The mean nearest-neighbour distance, minimum direct gap, formation energy and density of crystals that contain germanium

The table below lists the mean nearest-neighbour distance, minimum direct gap, formation energy and density of 18 crystals that contain germanium, all calculated with AM05 in SIESTA.

\begin{tabular}{lrrrr}
\hline
crystal & mean nearest-neighbour distance (Å) & minimum direct gap (eV) & formation energy (eV/atom) & density (g/cm³) \\
\hline
HfGeO4 (P-4m2) & 1.956 & 0.9 & -2.374 & 8.27 \\
GeSnO4 (Pnc2) & 1.914 & 1.0 & -1.543 & 6.54 \\
Cd4SiGeO8 (P3m1) & 1.893 & 1.0 & -1.520 & 5.87 \\
SiGe2Sn3N8 (Pm) & 1.887 & 0.9 & -0.047 & 5.36 \\
ZrSi2GeO8 (Cmm2) & 1.827 & 2.1 & -2.435 & 5.05 \\
Zn2GeO4 (I-42m) & 1.841 & 2.2 & -1.471 & 4.81 \\
Tl2GeSnCl6 (Pm) & 2.627 & 2.6 & -1.092 & 4.60 \\
TiGeO4 (I-4m2) & 1.921 & 2.6 & -2.271 & 4.52 \\
Mg2SiGeO6 (R3) & 1.863 & 3.4 & -2.353 & 4.35 \\
Cu4SiGeS6 (P1) & 2.211 & 0.5 & -0.408 & 4.26 \\
Si7Ge9 (Cm) & 2.410 & 0.6 & 0.017 & 4.02 \\
SiGe (wurtzite) & 2.411 & 0.4 & 0.034 & 3.86 \\
SiGe (R3m) & 2.405 & 0.7 & 0.018 & 3.83 \\
Hf3GeO8 (R3m) & 1.853 & 5.1 & -2.842 & 3.71 \\
Li2GeSe3 (Imm2) & 2.424 & 0.7 & -0.759 & 3.71 \\
Ge2CO6 (C222) & 1.557 & 3.1 & -1.217 & 3.55 \\
TiGe2O6 (C222) & 1.764 & 3.9 & -2.014 & 3.01 \\
K2GeSnCl6 (Pm) & 2.629 & 2.7 & -1.522 & 2.67 \\
\hline
\end{tabular}

Hf3GeO8 has the largest minimum direct gap in the table, at 5.1 eV, and SiGe (wurtzite) has the smallest minimum direct gap, at 0.4 eV. As a rule, though not a strict one, the formation energy decreases as the minimum direct gap increases. The trend does not hold for Ge2CO6 and HfGeO4. Although the minimum direct gap of Ge2CO6 is larger (3.1 eV versus 0.9 eV), its formation energy (-1.217 eV/atom) is higher than that of HfGeO4 (-2.374 eV/atom). Tl2GeSnCl6 and GeSnO4 form a further exception. At 2.6 eV, Tl2GeSnCl6 has a larger minimum direct gap than GeSnO4, which reaches 1.0 eV. Its formation energy, however, is higher than that of GeSnO4, with -1.092 eV/atom against -1.543 eV/atom. Splitting the table, we find a mean minimum direct gap of 2.5 eV for the 10 crystals that contain oxygen and of 1.1 eV for all others.